Below are the density and mean nearest-neighbour distance of 6 crystals that contain tantalum, all computed with PBE+D3(BJ)-ATM+SOC using the unnamed plane-wave code.

```
crystal   structure  density (g/cm³)  mean nearest-neighbour distance (Å)
ZrTa          P-3m1            11.30                                2.967
TaV           P-3m1            12.10                                2.618
ZrHfTaN3       P3m1            12.04                                2.228
TiTa          P-3m1            10.88                                2.853
ScTa          P-3m1             9.38                                2.999
HfTa          P-3m1            15.03                                3.011
```

No clear trend connects mean nearest-neighbour distance with density in this table. HfTa tops the table in density with 15.03 g/cm³, while ScTa is at the bottom with 9.38 g/cm³. The mean nearest-neighbour distance of ScTa and of HfTa is almost equal, 2.999 Å and 3.011 Å, yet the density differs clearly, 9.38 g/cm³ against 15.03 g/cm³.